# Calculated electron affinity, band gap and ionisation energy of films with (11-20) faces

For 12 films with (11-20) faces, the electron affinity, band gap and ionisation energy were calculated with HSEsol using VASP, and the values are given below. Before the values were calculated, the structures were relaxed with r2SCAN.

```
crystal           crystal structure    film  electron affinity (eV)  band gap (eV)  ionisation energy (eV)
ScAl2InN4(11-20)               P3m1   8.3 Å                    2.96            2.5                    5.46
MgZnO2(11-20)                  R-3m   7.5 Å                    3.55            2.2                    5.80
ZnSiN2(11-20)                  P3m1   6.1 Å                    3.62            2.6                    6.18
Al3AsPN(11-20)                 P3m1   7.3 Å                    3.72            2.1                    5.77
MgCdSe2(11-20)                 R-3m   3.9 Å                    3.87            2.1                    5.98
Al4GaSb5(11-20)                 R3m   8.7 Å                    3.95            1.3                    5.28
RbSbF6(11-20)                   R-3  15.5 Å                    3.97            7.5                   11.49
AlGeP(11-20)                   P3m1   3.9 Å                    3.99            1.6                    5.62
Si2Ge2SnC(11-20)               P3m1   3.8 Å                    4.13            1.2                    5.31
NaCrSe2(11-20)                 R-3m   7.3 Å                    4.16            1.0                    5.11
CdO(11-20)                 wurtzite   5.5 Å                    4.64            2.0                    6.65
AlGaSbAs(11-20)                 R3m   6.3 Å                    4.73            0.7                    5.40
```

- Where the ionisation energy is higher, the band gap is mostly larger too.
- Against the trend, a higher ionisation energy is found for CdO(11-20) than for ScAl2InN4(11-20) (6.65 eV and 5.46 eV), whereas the band gap of CdO(11-20) is smaller: 2.0 eV, compared with 2.5 eV.
- AlGaSbAs(11-20) and Al4GaSb5(11-20) also depart from the tendency. Although a higher ionisation energy is obtained for AlGaSbAs(11-20) (5.40 eV, compared with 5.28 eV for Al4GaSb5(11-20)), its band gap of 0.7 eV is smaller than the 1.3 eV found for Al4GaSb5(11-20).